We have now calculated the formation energy and band gap on the k-point mesh for 8 crystals of space group Cmcm that contain tin, using PBE+U in VASP, and the results are collected in the table. A gap below 0.1 eV counts as zero. Unlike the other columns, the mean atomic mass comes straight from the formula rather than from the calculations.

```
crystal,formation energy (eV/atom),mean atomic mass (u),gap on the k-point mesh (eV)
La3CrSnO8,-3.06,55.0,0.8
KMnSnF7,-2.96,34.6,2.7
La3CoSnO8,-2.94,55.6,1.3
RbCoSnF7,-2.74,39.6,2.6
Mn2SnO5,-1.95,38.6,0.9
NaMnSnO4,-1.87,37.2,0.0
EuAuSn2,-0.55,146.6,0.0
SrEu2In4Sn,-0.52,121.2,0.0
```

With a formation energy of −2.96 eV/atom for KMnSnF7 and −2.94 eV/atom for La3CoSnO8, the two are close, yet the band gap on the k-point mesh is 2.7 eV for KMnSnF7 and 1.3 eV for La3CoSnO8. On the whole, the band gap on the k-point mesh goes down as the formation energy goes up, although some crystals may not fit the trend. Compare RbCoSnF7 with La3CrSnO8. The formation energy is higher for RbCoSnF7 (−2.74 eV/atom against −3.06 eV/atom), but the band gap on the k-point mesh of RbCoSnF7 is larger (2.6 eV against 0.8 eV).